**Table of minimum direct gaps for crystals that contain tin**

We calculate the minimum direct gaps of 6 crystals that contain tin. We use r2SCAN+rVV10 and run the calculations in the unnamed plane-wave code. The table below shows the results. The crystal structures come from an earlier relaxation with r2SCAN. The formula fixes the mean atomic mass. The calculations do not produce it. Keep in mind that calculations of this kind cannot tell us whether every crystal here can be made. Some are only known on paper.

```
crystal,structure,minimum direct gap (eV),mean atomic mass (u)
Si4GeSn2C5,Cm,0.24,40
BeAg2SnSe4,I-4,0.85,82
TiSnO3,P2_1/m,2.47,43
ZnSnPbSe4,I-4,1.42,101
Si3Sn9O16,C222,1.52,50
MgSn2Pb3Te6,C2/m,0.79,137
```

The minimum direct gap of TiSnO3 is 2.47 eV. This is the largest value here. The smallest value belongs to Si4GeSn2C5, at 0.24 eV. We find no clear link between the minimum direct gap and the mean atomic mass in these crystals.